For 11 crystals of space group I4/mmm, the volume per atom and minimum optical phonon frequency were calculated with SevenNet-0, using SevenNet, and are collected in the table below.

```
crystal      volume per atom (Å³)  min. optical phonon at Γ (cm⁻¹)
SrMg2Sn2S5                 23.445                           -77.51
Nb2Si2C3                   11.625                          -404.99
Nb2Mo3                     16.850                            95.53
W2Mo3                      16.086                            62.97
Sr2HfO4                    15.549                            46.37
Sr2TiO4                    13.953                           100.00
Cs2Sn2BrCl5                36.663                           -56.64
Sr2ZrO4                    15.975                           -47.73
CsRb3Br2Cl2                42.050                            20.57
Sc2CuS4                    18.810                          -145.19
YRu2Si2                    16.826                            99.56
```

Comparing the minimum optical phonon frequency with the volume per atom, no clear pattern appears in these data. The minimum optical phonon frequency ranges from -404.99 cm⁻¹ for Nb2Si2C3 to 100.00 cm⁻¹ for Sr2TiO4. Consider Sr2TiO4 100.00 cm⁻¹, Sr2ZrO4 -47.73 cm⁻¹, Sr2HfO4 46.37 cm⁻¹. Moving one element down its group changes the minimum optical phonon frequency, but not always in the same direction.

Negative entries in the phonon table are the way imaginary frequencies are written. Where one appears, the structure is not stable as given.